Calculated density of states near the Fermi level and volume per atom for crystals that contain copper

Using VASP with PBEsol, we obtained the density of states near the Fermi level and volume per atom of 12 crystals that contain copper, listed in the table below.

| crystal | structure | DOS within 0.2 eV of the Fermi level (states/eV per atom) | volume per atom (Å³) |
|---|---|---|---|
| Li2NiCuO4 | P2/m | 0.1 | 8.5 |
| MgCuO2 | Cmme | 0.3 | 9.3 |
| GaCu3 | Pmmm | 0.3 | 12.1 |
| CrFeCu4Ge2 | R-3m | 0.7 | 12.7 |
| Ti4Cu3Ag | Amm2 | 0.6 | 14.5 |
| CuPt4Ir | I422 | 1.2 | 15.0 |
| Al2Ni2CuPt | P-4m2 | 0.6 | 15.0 |
| TaAl2Cu | I4/mmm | 1.1 | 15.1 |
| FeCu2GeS4 | I-42m | 0.3 | 17.8 |
| VZnCu2S4 | I-4 | 0.3 | 17.9 |
| ZnCu2PbSe4 | I-4 | 0.3 | 23.4 |
| GaCuTe2 | R3m | 0.2 | 27.0 |

The volume per atom and the density of states near the Fermi level show no clear relation in this table. GaCuTe2 reaches the largest volume per atom in the table (27.0 Å³), while Li2NiCuO4 has the smallest (8.5 Å³). For Al2Ni2CuPt the volume per atom is 15.0 Å³ and the density of states near the Fermi level 0.6 states/eV per atom. For TaAl2Cu the values are 15.1 Å³ and 1.1 states/eV per atom, close in the first and clearly different in the second.